Computed gap between filled and empty levels and defect formation energy for a set of oxygen vacancies

Listed below are 13 oxygen vacancies, each with its gap between filled and empty levels and defect formation energy as calculated with PBE in VASP.

```
crystal    crystal structure                                                                defect  gap between filled and empty levels (eV)  defect formation energy (eV)
SiO2                  P3_221                                           O vacancy, cell of 26 atoms                                     5.471                          5.30
MgO                   I4/mmm  O vacancy, −1.2% biaxial strain in the (001) plane, cell of 31 atoms                                     3.126                          1.27
MgSiO3                   R32                   O vacancy (next to 2 Mg and 2 Si), cell of 39 atoms                                     2.734                          6.07
CaGa4O7                 C2/c                             O vacancy (site 4 of 4), cell of 23 atoms                                     2.385                          4.35
AlInO3                   R32                             O vacancy (4-fold site), cell of 39 atoms                                     2.067                          3.30
ScGaO3                    Cm                   O vacancy (next to 1 Ga and 2 Sc), cell of 29 atoms                                     1.775                          5.20
Ga3InO6                   R3                             O vacancy (site 2 of 2), cell of 39 atoms                                     1.483                          3.77
YTaO4                   P2/c                             O vacancy (4-fold site), cell of 23 atoms                                     1.188                          5.88
LuScTa2O8                 C2                             O vacancy (site 2 of 4), cell of 23 atoms                                     1.110                          5.73
SnO2                P4_2/nmc                                           O vacancy, cell of 23 atoms                                     1.070                          0.53
NaScO2                  R-3m                                           O vacancy, cell of 27 atoms                                     0.904                          6.59
ZnIn4CdO8              F-43m                   O vacancy (next to 3 In and 1 Zn), cell of 27 atoms                                     0.213                          3.64
CaCrO4              I4_1/amd                                           O vacancy, cell of 35 atoms                                     0.000                          4.04
```

With 5.471 eV, the O vacancy in SiO2 has the largest gap between filled and empty levels in the table, and the O vacancy in CaCrO4 has the smallest, at 0.000 eV. In this table the defect formation energy and the gap between filled and empty levels show no clear relation. Similar in defect formation energy (5.30 eV and 5.20 eV), the crystals the O vacancy in SiO2 and the O vacancy in ScGaO3 nonetheless differ markedly in gap between filled and empty levels, at 5.471 eV and 1.775 eV. Here the defects carry no charge, and their energies assume exchange of atoms with the pure elements.